The following table gives net spin moment per atom and density of states near the Fermi level for 12 crystals of four elements. Each value is a calculated one. The method is LDA, and the program is SIESTA 5.4.2. Before these calculations, the structures were relaxed with a different method, rev-vdW-DF2.

```json
[
  {"crystal": "CoIrSb2O6 (P4mm)", "net moment per atom (μB)": 0.281, "DOS within 0.2 eV of the Fermi level (states/eV per atom)": 0.7},
  {"crystal": "NbVSe2S2 (P-3m1)", "net moment per atom (μB)": 0.000, "DOS within 0.2 eV of the Fermi level (states/eV per atom)": 0.7},
  {"crystal": "MnCrBr3Cl3 (R3)", "net moment per atom (μB)": 0.125, "DOS within 0.2 eV of the Fermi level (states/eV per atom)": 0.6},
  {"crystal": "CoIrBi2O6 (P4mm)", "net moment per atom (μB)": 0.230, "DOS within 0.2 eV of the Fermi level (states/eV per atom)": 0.6},
  {"crystal": "ZrVSe3S (P3m1)", "net moment per atom (μB)": 0.178, "DOS within 0.2 eV of the Fermi level (states/eV per atom)": 0.5},
  {"crystal": "Zn3CrTl2Se4 (P-4m2)", "net moment per atom (μB)": 0.409, "DOS within 0.2 eV of the Fermi level (states/eV per atom)": 0.4},
  {"crystal": "Cr2GePbO6 (P4mm)", "net moment per atom (μB)": 0.400, "DOS within 0.2 eV of the Fermi level (states/eV per atom)": 0.4},
  {"crystal": "Cr2SnPbO6 (P4mm)", "net moment per atom (μB)": 0.400, "DOS within 0.2 eV of the Fermi level (states/eV per atom)": 0.4},
  {"crystal": "Cr2SiPbO6 (P4mm)", "net moment per atom (μB)": 0.400, "DOS within 0.2 eV of the Fermi level (states/eV per atom)": 0.4},
  {"crystal": "TaRuPb2O6 (Pmm2)", "net moment per atom (μB)": 0.085, "DOS within 0.2 eV of the Fermi level (states/eV per atom)": 0.4},
  {"crystal": "ZrVSe2S2 (P-3m1)", "net moment per atom (μB)": 0.162, "DOS within 0.2 eV of the Fermi level (states/eV per atom)": 0.4},
  {"crystal": "MnBeSbCl (Cm)", "net moment per atom (μB)": 0.002, "DOS within 0.2 eV of the Fermi level (states/eV per atom)": 0.2}
]
```

Of all crystals here, Zn3CrTl2Se4 has the largest net spin moment per atom, with 0.409 μB. At the other end is NbVSe2S2, with 0.000 μB. The density of states near the Fermi level and the net spin moment per atom show no clear relation in this table. The 5 crystals that contain chromium have a mean net spin moment per atom of 0.347 μB. The others have a mean of 0.134 μB.